Calculated lattice parameter c, band gap and density are given here for 14 crystals of space group Amm2 that contain oxygen. The method is TPSS, and the program is VASP.

```
crystal      c (Å)  band gap (eV)  density (g/cm³)
Ba2TiPbO6   6.0352          0.668            7.021
ScPb2BiO6   5.9988          0.000            8.541
ScNbPb2O6   5.9347          2.497            7.656
ScTaSn2O6   5.8900          2.314            6.697
ScTaPb2O6   5.8684          2.771            8.799
BaCaSn2O6   5.8578          1.145            6.085
Ba2HfTiO6   5.8481          2.511            7.152
Ba2ScTaO6   5.8327          1.287            6.996
Ba3HfTi2O9  5.8181          2.488            6.755
KLaHf2O6    5.8082          3.588            7.524
Ba2TiSnO6   5.8081          2.248            6.529
ScTaGe2O6   5.7932          3.021            5.799
Ba3Ti2SnO9  5.7904          2.339            6.323
KLaTi2O6    5.5459          1.888            5.074
```

Where the density is higher, the lattice parameter c is usually larger too. One exception is KLaHf2O6. Its density of 7.524 g/cm³ exceeds the 6.697 g/cm³ of ScTaSn2O6. Its lattice parameter c, 5.8082 Å, is nevertheless smaller than the 5.8900 Å of ScTaSn2O6. The lattice parameter c is largest for Ba2TiPbO6 (6.0352 Å). It is smallest for KLaTi2O6 (5.5459 Å).